A table of ionisation energy, electron affinity and minimum direct gap for films that contain fluorine

This table shows the ionisation energy, electron affinity and minimum direct gap of 9 films that contain fluorine. None of the values is measured: all were calculated in CP2K with LDA. These calculations start from structures that had been relaxed with PBEsol, not with the method used for the values themselves.

```
crystal         crystal structure                              film  ionisation energy (eV)  electron affinity (eV)  minimum direct gap (eV)
NaTlGeF6(110)               F-43m                            11.7 Å                   7.857                   2.784                      5.1
KF(110)                 rock salt                            15.0 Å                   5.905                   1.043                      4.9
CsHClF(010)                  Ima2                            10.3 Å                   6.712                   2.045                      4.7
KBrF6(11-20)                  R-3                             7.6 Å                   9.104                   5.253                      3.9
CdF2(110)                fluorite                            15.2 Å                   7.770                   5.199                      2.8
CsBrF(110)                 I4/mmm                             6.1 Å                   5.726                   3.132                      2.6
Cs2InAgF6(110)              Fm-3m                             6.4 Å                   6.574                   4.241                      2.3
AgHF2(11-20)                 R-3m                             7.4 Å                   6.305                   4.752                      1.6
Si3SnF(100)                     –  13 Å, H-capped, F at the surface                   7.101                   6.354                      0.8
```

- The minimum direct gap ranges from 0.8 eV for Si3SnF(100) to 5.1 eV for NaTlGeF6(110).
- The electron affinity and the minimum direct gap tend to move in opposite directions: where the electron affinity is larger, the minimum direct gap is mostly smaller.
- The tendency is not without exceptions. Compare KBrF6(11-20) with Cs2InAgF6(110): the electron affinity of KBrF6(11-20), 5.253 eV, is larger than the 4.241 eV of Cs2InAgF6(110), and yet the minimum direct gap of KBrF6(11-20), 3.9 eV, is larger than that of Cs2InAgF6(110), 2.3 eV.